# Surface energy and mean nearest-neighbour distance, films with (001) faces that contain oxygen

The table lists surface energy and mean nearest-neighbour distance for 13 films with (001) faces that contain oxygen, calculated with PET-MAD-S 1.6 in UPET 0.3.1.

```
crystal       crystal structure    film  surface energy (J/m²)  mean nearest-neighbour distance (Å)
SrZrO3(001)                Pnma  11.5 Å                    1.3                                2.119
SrWO4(001)               I4_1/a   8.9 Å                    0.5                                1.909
YVO4(001)                I4_1/a   8.5 Å                    0.8                                1.812
VO2(001)                 rutile   5.4 Å                    1.2                                1.788
TiWO4(001)               P2_1/c   7.5 Å                    1.5                                1.887
SiO2(001)              P4_12_12   8.5 Å                    2.2                                1.583
SnSiO4(001)             P-42_1m  11.9 Å                    2.7                                1.844
HfTiO4(001)                C2/m  13.1 Å                    0.6                                1.896
YGaO3(001)                 C2/m  12.0 Å                    1.7                                1.913
Sr2CuO3(001)               Immm  12.7 Å                    0.6                                2.132
MgTa2O6(001)           P4_2/mnm  13.9 Å                    2.3                                1.923
TiO2(001)                P2_1/c   5.0 Å                    0.8                                1.813
BiVO4(001)               I4_1/a  11.6 Å                    0.4                                1.817
```

Sr2CuO3(001) has the largest mean nearest-neighbour distance at 2.132 Å. SiO2(001) has the smallest mean nearest-neighbour distance at 1.583 Å. Between mean nearest-neighbour distance and surface energy the table shows no evident link. Mean nearest-neighbour distance is almost the same for SrWO4(001) and MgTa2O6(001), 1.909 Å and 1.923 Å, while surface energy differs clearly: 0.5 J/m² against 2.3 J/m².